Calculated mean nearest-neighbour distance, electron affinity and minimum direct gap of films with (10-10) faces

For 10 films with (10-10) faces, the mean nearest-neighbour distance, electron affinity and minimum direct gap were calculated with PBEsol using SIESTA 5.4.2, and the results are given below.

| crystal | crystal structure | film | mean nearest-neighbour distance (Å) | electron affinity (eV) | minimum direct gap (eV) |
|---|---|---|---|---|---|
| InN(10-10) | wurtzite | 6.2 Å | 2.088 | 4.54 | 0.8 |
| KMgSb(10-10) | P6_3mc | 8.3 Å | 2.965 | 1.51 | 0.9 |
| MgCd2O3(10-10) | P-3m1 | 5.6 Å | 2.068 | 4.95 | 0.9 |
| ZnO(10-10) | wurtzite | 14.2 Å | 1.931 | 4.74 | 1.0 |
| GaAs(10-10) | wurtzite | 10.3 Å | 2.439 | 3.80 | 1.1 |
| GaInO3(10-10) | P6_3/mmc | 5.7 Å | 1.971 | 5.12 | 1.2 |
| Rb2LiRhCl6(10-10) | P-3m1 | 6.0 Å | 2.540 | 3.36 | 1.7 |
| Zn3Te2Se(10-10) | – | 11 Å, Se at the surface | 2.527 | 3.83 | 1.7 |
| AlP(10-10) | wurtzite | 10.1 Å | 2.339 | 3.89 | 1.8 |
| ZnTe(10-10) | – | 11 Å, Te at the surface | 2.609 | 3.35 | 1.9 |

Where the mean nearest-neighbour distance is larger, the electron affinity is mostly smaller. MgCd2O3(10-10) departs from this pattern relative to ZnO(10-10). Its mean nearest-neighbour distance is larger, 2.068 Å against 1.931 Å, while its electron affinity is larger, 4.95 eV against 4.74 eV. The largest mean nearest-neighbour distance in the table belongs to KMgSb(10-10), at 2.965 Å, and the smallest to ZnO(10-10), at 1.931 Å.